Volume per atom, Young's modulus and elastic constant C12 in a set of crystals that contain mercury

The table below lists the volume per atom, Young's modulus and elastic constant C12 of 10 crystals that contain mercury, all calculated with PET-MAD-S 1.6+D3(BJ) in UPET. These results do not tell us if all the crystals can be made in practice. Some of them have only been described on paper.

```
crystal         structure  volume per atom (Å³)  Young's modulus (GPa)  C12 (GPa)
LiHgP        half-Heusler                18.544                   84.8         43
Zn3HgS4              P3m1                20.736                   68.8         54
ZnHgS2               P3m1                22.272                   53.9         51
Zn2Hg2SeS3            R3m                23.146                   52.8         47
ZnHgSeS               R3m                23.876                   52.0         41
Zn4Hg4Te5S3          P3m1                27.804                   47.9         38
NaHgSb           P6_3/mmc                28.594                   37.2         53
Cd3Hg2SeS4          I-4m2                25.952                   36.9         40
HgTe             wurtzite                34.925                   35.5         36
HgTe          zinc blende                34.883                   23.9         38
```

Crystals with a higher Young's modulus mostly also have a higher elastic constant C12. LiHgP and NaHgSb depart from this pattern. The Young's modulus is higher for LiHgP (84.8 GPa) than for NaHgSb (37.2 GPa), yet the elastic constant C12 of LiHgP, at 43 GPa, is lower than the 53 GPa found for NaHgSb. The Young's modulus is almost the same for NaHgSb (37.2 GPa) and Cd3Hg2SeS4 (36.9 GPa), while the elastic constant C12 differs clearly: 53 GPa against 40 GPa.